A comparison of mean nearest-neighbour distance, Young's modulus and Debye temperature across crystals of 5 elements

This table summarizes calculated values of mean nearest-neighbour distance, Young's modulus and Debye temperature for 6 crystals of 5 elements. Each value comes from PET-OMat-S, as implemented in UPET.

```
crystal               mean nearest-neighbour distance (Å)  Young's modulus (GPa)  elastic Debye temperature (K)
Sc6Al3Ga2InN12 (P-1)                                2.150                 286.41                          714.8
CeYZn2Cu2P4 (Pc)                                    2.480                 101.59                          334.9
Mg2Zn2Cd4Te5Se3 (Pm)                                2.665                  40.78                          186.2
ZnCdHg3Te4Se (Cm)                                   2.736                  39.78                          154.6
MgZnCd3Te4Se (C222)                                 2.728                  39.22                          177.1
Cd2Hg2Te2SeS (Pmm2)                                 2.704                  36.29                          153.0
```

Of all entries, ZnCdHg3Te4Se shows the largest mean nearest-neighbour distance and Sc6Al3Ga2InN12 the smallest. The mean nearest-neighbour distance and the Debye temperature broadly move in opposite directions: where the mean nearest-neighbour distance is larger, the Debye temperature is usually lower. An example of an exception is provided by ZnCdHg3Te4Se and Cd2Hg2Te2SeS. The mean nearest-neighbour distance is larger for ZnCdHg3Te4Se (2.736 Å) than for Cd2Hg2Te2SeS (2.704 Å), but the Debye temperature is higher for ZnCdHg3Te4Se, at 154.6 K against 153.0 K.